Calculated electron affinity and minimum direct gap of films that contain cadmium

For 10 films that contain cadmium, the electron affinity and minimum direct gap given below were calculated with LDA using the unnamed code.

```
crystal             crystal structure                     film  electron affinity (eV)  minimum direct gap (eV)
MgCdS2(11-20)                    P3m1                    8.1 Å                     4.1                     2.45
Mg2ZnCdO4(11-20)                 P3m1                    6.6 Å                     4.2                     1.78
ScInCdO4(11-20)                   R3m                    6.8 Å                     4.3                     1.68
Mg2CdHg2Te3S2(010)                 Cm                    8.7 Å                     4.2                     1.53
Be2Cd2HgTe5(11-20)                R3m                    6.4 Å                     4.2                     1.50
CdPbTe2(11-20)                   R-3m                    4.4 Å                     4.1                     1.35
CdSnTe2(11-20)                   R-3m                    4.3 Å                     4.3                     1.21
ZnCdTeSe(11-20)                   R3m                   10.5 Å                     4.3                     1.18
MgCd3O4(10-10)                      –  12 Å, Mg at the surface                     4.9                     0.55
CdO(10-10)                   wurtzite                    9.3 Å                     5.6                     0.31
```

The minimum direct gap ranges from 0.31 eV for CdO(10-10) to 2.45 eV for MgCdS2(11-20). A larger electron affinity tends to go with a smaller minimum direct gap. The tendency does not hold for ScInCdO4(11-20) and CdPbTe2(11-20): the electron affinity of ScInCdO4(11-20) is larger (4.3 eV against 4.1 eV), while its minimum direct gap is larger (1.68 eV against 1.35 eV).